Crystals that contain bismuth compared by Young's modulus, longitudinal speed of sound and Debye temperature

Below are 9 crystals that contain bismuth with their Young's modulus, longitudinal speed of sound and Debye temperature, as calculated using MACE 0.3.16 with MACE-MPA-0.

| crystal | structure | Young's modulus (GPa) | longitudinal speed of sound (km/s) | elastic Debye temperature (K) |
|---|---|---|---|---|
| CuAuSnBi | P3m1 | 48.7 | 2.939 | 152 |
| ZnSiBiSb | I2_12_12_1 | 40.9 | 3.366 | 173 |
| Ca8Bi4SO | Cmmm | 66.6 | 3.963 | 254 |
| NaBiO2 | R-3m | 79.4 | 3.826 | 279 |
| Li6BiSb | Pmmn | 59.4 | 3.892 | 304 |
| TiCoBi | half-Heusler | 156.7 | 4.878 | 315 |
| NaZr2BiO6 | C2/m | 77.3 | 4.476 | 321 |
| Cd2Bi2O7 | Fd-3m | 134.9 | 4.698 | 352 |
| Y2TaBiO7 | Imma | 199.2 | 5.958 | 449 |

Where Debye temperature is higher, longitudinal speed of sound is usually higher too. Compare NaBiO2 with Ca8Bi4SO. The Debye temperature of NaBiO2 is higher (279 K against 254 K), yet its longitudinal speed of sound (3.826 km/s) is lower than that of Ca8Bi4SO (3.963 km/s). Of the crystals in the table, 5 contain oxygen. Their mean Debye temperature is 331 K, compared with 236 K for the remainder.